### Volume per atom, formation energy and band gap of crystals of 5 elements

Consider the 8 crystals of 5 elements in the table below, whose volume per atom, formation energy and band gap have been obtained from r2SCAN calculations run in the unnamed code. Only the mean atomic mass does not stem from the calculations, since the formula already determines it.

```
crystal              volume per atom (Å³)  formation energy (eV/atom)  mean atomic mass (u)  band gap (eV)
Ni2PdPtSiGe3 (Pm)                   14.51                      -0.389                 83.11            0.0
Mg2Cd2SiSnO8 (Imm2)                 11.67                      -2.154                 39.16            2.0
AlGaIn2AsN3 (Cm)                    15.45                      -0.316                 55.41            0.0
Y2ScAl2In3N8 (Cmm2)                 12.08                      -0.901                 45.83            0.9
CdCuAgSiS4 (I-4)                    20.56                      -0.617                 55.02            1.3
GaAg2BTe3Se (P1)                    26.02                      -0.148                 94.76            1.1
GaInB6P4N4 (Cm)                     11.69                      -0.122                 26.83            0.0
Si4Ge3Sn3PbC5 (Pm)                  17.34                       0.497                 59.60            0.0
```

Of all the crystals in the table, GaAg2BTe3Se has the largest volume per atom, 26.02 Å³, and Mg2Cd2SiSnO8 the smallest, 11.67 Å³. Broadly speaking, the crystals with a higher mean atomic mass are also those with a larger volume per atom, though the link is a tendency rather than a rule. A case that runs against it is Ni2PdPtSiGe3, whose mean atomic mass of 83.11 u exceeds the 55.02 u of CdCuAgSiS4, while its volume per atom of 14.51 Å³ is smaller than the value for CdCuAgSiS4, 20.56 Å³. Averaging the volume per atom over the 3 crystals that contain indium gives 13.07 Å³, compared with 18.02 Å³ for the rest.